## Computed Poisson's ratio, Debye temperature and maximum zone-centre phonon frequency without LO shift of crystals of space group Pmm2

Below are Poisson's ratio, Debye temperature and maximum zone-centre phonon frequency without LO shift of 14 crystals of space group Pmm2. They come from PET-OMat-S calculations run in UPET.

| crystal | Poisson's ratio | elastic Debye temperature (K) | max. phonon at Γ, no LO shift (cm⁻¹) |
|---|---|---|---|
| SrCaAsI | 0.4170 | 100.7 | 227.87 |
| Si5Pb3 | 0.3972 | 153.4 | 451.00 |
| ZnHgTeSe | 0.3158 | 176.7 | 167.84 |
| Mg2Cd2Te3S | 0.3341 | 186.2 | 313.65 |
| MgCuSeS | 0.4166 | 202.3 | 341.41 |
| AgPtW2 | 0.3907 | 240.8 | 201.43 |
| ZnSnSbP | 0.2764 | 246.7 | 275.28 |
| CoCuAgSn | 0.3614 | 249.9 | 227.32 |
| Zr2PdPtSiGe | 0.3141 | 326.3 | 281.19 |
| Co2NiAg | 0.3548 | 326.4 | 256.77 |
| Co2Ni3Pd2Pt | 0.2893 | 385.6 | 240.91 |
| FeNi2Pd | 0.2534 | 418.7 | 258.31 |
| CrRu6Mo | 0.2841 | 481.8 | 234.36 |
| Ti2TaNbSi8 | 0.2608 | 515.7 | 441.28 |

Sorting by the Poisson's ratio roughly sorts the crystals by the Debye temperature in reverse. One exception involves AgPtW2 and ZnHgTeSe. Of the two, AgPtW2 has the higher Poisson's ratio, 0.3907 to 0.3158. Its Debye temperature, at 240.8 K, is higher than the 176.7 K of ZnHgTeSe. Co2NiAg and ZnSnSbP are another exception. Co2NiAg has the higher Poisson's ratio, at 0.3548 against 0.2764. Yet its Debye temperature is higher, at 326.4 K against 246.7 K. For the Poisson's ratio, FeNi2Pd marks the low end of the table and SrCaAsI the high end. The 3 crystals that contain palladium have a mean Poisson's ratio of 0.2856. The others average 0.3463.